# Table of Fermi velocity and density of states near the Fermi level for crystals of space group F-43m that contain mercury

Calculations with PBE, performed in FLEUR, provide the Fermi velocity and density of states near the Fermi level of the 6 crystals of space group F-43m that contain mercury tabulated below. The geometries were not optimized with the present method. They had been relaxed with PBEsol in advance. Unlike the other columns, the mean atomic mass is derived from the formula alone and not from the calculations.

```
crystal	mean atomic mass (u)	mean Fermi velocity (×10⁵ m/s)	DOS within 0.2 eV of the Fermi level (states/eV per atom)
Zn2InHg	112	16.1	0.353
Zn2HgSn	113	11.3	0.387
Zn2HgPb	135	11.1	0.410
NaNdMgHg	98	1.4	2.134
LiNdMgHg	94	1.2	2.199
MgAgHgSn	113	10.3	0.487
```

The highest density of states near the Fermi level in the table belongs to LiNdMgHg (2.199 states/eV per atom), whereas the lowest density of states near the Fermi level is found for Zn2InHg (0.353 states/eV per atom). Without exception, the order of the crystals by density of states near the Fermi level runs opposite to their order by Fermi velocity. A comparison of group means shows that the 3 crystals that contain zinc average 0.383 states/eV per atom in density of states near the Fermi level, and the others 1.607 states/eV per atom.